**Calculated Debye temperature, lattice parameter c and mean nearest-neighbour distance of crystals with the wurtzite structure**

Here I collect 7 crystals with the wurtzite structure together with their Debye temperature, lattice parameter c and mean nearest-neighbour distance. All values come from my own RPBE calculations in SIESTA.

```
crystal,elastic Debye temperature (K),c (Å),mean nearest-neighbour distance (Å)
GaN,583.4,5.300,1.990
HfN,281.3,5.704,2.137
GaAs,319.8,6.788,2.530
ZnTe,216.6,7.208,2.707
MgTe,186.8,7.590,2.855
HgTe,137.1,7.623,2.879
CdTe,152.4,7.705,2.893
```

Where the Debye temperature is higher, the mean nearest-neighbour distance is mostly smaller. Not every pair fits. For GaAs and HfN the Debye temperature is 319.8 K and 281.3 K, the mean nearest-neighbour distance 2.530 Å and 2.137 Å, so GaAs has the larger mean nearest-neighbour distance in spite of its higher Debye temperature. Consider ZnTe 216.6 K, CdTe 152.4 K, HgTe 137.1 K. Each step replaces an element by the next one down the same group, and each step lowers the Debye temperature. If I average the Debye temperature over the 4 crystals that contain tellurium, I get 173.2 K. For the rest the mean is 394.8 K. At one end of the range in Debye temperature stands GaN with 583.4 K, at the other HgTe with 137.1 K.